For 10 crystals of four elements, we calculated the longitudinal speed of sound and volume per atom using MACE-MPA-0+D3(BJ) as implemented in MACE, and the results are collected here. The mean atomic mass is not a calculated result but follows directly from the formula.

| crystal | longitudinal speed of sound (km/s) | volume per atom (Å³) | mean atomic mass (u) |
|---|---|---|---|
| Mg2ZnBe2O5 (Imm2) | 7.770 | 9.641 | 21 |
| SiGe2SnO8 (Imm2) | 8.148 | 9.821 | 35 |
| HfSi2SnO8 (P2) | 6.988 | 11.067 | 40 |
| Zn4SiGeO8 (I-4) | 6.022 | 11.989 | 35 |
| Sc2SiSnO7 (Cm) | 6.673 | 12.999 | 32 |
| Sr2HfPbO6 (Fm-3m) | 5.783 | 14.616 | 66 |
| CsLaAu4O8 (I-4) | 3.936 | 15.155 | 85 |
| Ba2TaBiO6 (Fm-3m) | 5.170 | 16.217 | 76 |
| Mg4HfTiS8 (P222_1) | 5.229 | 20.313 | 41 |
| CsRbNi2Cl6 (P-6m2) | 3.232 | 25.940 | 55 |

The longitudinal speed of sound and the volume per atom broadly move in opposite directions: where the longitudinal speed of sound is higher, the volume per atom is mostly smaller. Mg4HfTiS8 and CsLaAu4O8 go against this trend: Mg4HfTiS8 has the higher longitudinal speed of sound of the two (5.229 km/s against 3.936 km/s), yet its volume per atom is larger (20.313 Å³ against 15.155 Å³). For the 3 crystals that contain tin, the longitudinal speed of sound averages 7.270 km/s. The other crystals average 5.306 km/s.

The calculations say nothing about whether each of these crystals can be made, and a few are so far only on paper.